**Point defects in crystals that contain iron: density of states near the Fermi level, maximum atomic spin moment, change in volume per atom and distance to the site's neighbours**

Here we turn to 9 point defects in crystals that contain iron, whose density of states near the Fermi level, maximum atomic spin moment, change in volume per atom and distance to the site's neighbours were calculated with PBE. All calculations were made in the unnamed code, and the table below sets out the results.

```
crystal    crystal structure                      defect  DOS within 0.4 eV of the Fermi level (states/eV per atom)  max. spin moment of an atom (μB)  change in volume (%)  mean distance to neighbours (Å)
Ti2FeCo               P4/mmm                      25% Mn                                                      0.611                             0.719                -0.448                             2.55
Fe5Co2                  Fmmm                    12.5% Zn                                                      0.923                             2.612                 0.415                             2.49
FeCo                    C2/m                    8.33% Ni                                                      0.833                             2.694                 0.047                             2.48
Mn3Fe3Ge2               Amm2                    8.33% Co                                                      0.919                             2.041                 0.046                             2.56
Fe2CoPd               P4/mmm                    12.5% Cu                                                      0.806                             2.880                 0.216                             2.58
MnIn2FeO6              P-6m2                      25% Sn                                                      0.258                             3.620                 1.017                             2.20
Fe2Ni3                  R-3m                    16.7% Mn                                                      1.305                             2.579                 0.468                             2.51
FeNi6                   R-3m                    4.17% Mn                                                      1.340                             3.071                 0.740                             2.53
TaFe2               P6_3/mmc  Nb-doped, cell of 36 atoms                                                      1.296                             1.368                 0.070                             2.84
```

Crystals with a larger maximum atomic spin moment tend to have a larger change in volume per atom as well, though the rule is not without exceptions. Compare FeCo with 8.33% Ni with Fe2Ni3 with 16.7% Mn. The maximum atomic spin moment is 2.694 μB for FeCo with 8.33% Ni and 2.579 μB for Fe2Ni3 with 16.7% Mn, so that of FeCo with 8.33% Ni is larger. Even so, the change in volume per atom of FeCo with 8.33% Ni, 0.047 %, is smaller than that of Fe2Ni3 with 16.7% Mn, 0.468 %. The maximum atomic spin moment spans a range from 0.719 μB for Ti2FeCo with 25% Mn up to 3.620 μB for MnIn2FeO6 with 25% Sn.